**Crystals of space group F-43m: Fermi velocity and minimum optical phonon frequency**

Calculations with rev-vdW-DF2 in CP2K give the Fermi velocity and minimum optical phonon frequency of the 6 crystals of space group F-43m listed here.

\begin{tabular}{lrr}
\hline
crystal & mean Fermi velocity (×10⁵ m/s) & min. optical phonon at Γ (cm⁻¹) \\
\hline
Li2AlAg & 9.90 & 170.1 \\
Li2GaRh & 7.66 & 180.5 \\
TaW2Mo & 7.53 & 170.3 \\
TaNbW2 & 6.94 & 161.4 \\
ZnPt2Sn & 6.72 & 77.5 \\
Li2ZnIr & 5.87 & 157.3 \\
\hline
\end{tabular}

The minimum optical phonon frequency ranges from 77.5 cm⁻¹ for ZnPt2Sn to 180.5 cm⁻¹ for Li2GaRh. As a rule, the crystals with the higher Fermi velocity are also those whose minimum optical phonon frequency is higher. Li2AlAg and Li2GaRh go against this tendency. The Fermi velocity of Li2AlAg is higher (9.90 ×10⁵ m/s against 7.66 ×10⁵ m/s), while its minimum optical phonon frequency is lower: 170.1 cm⁻¹ against 180.5 cm⁻¹.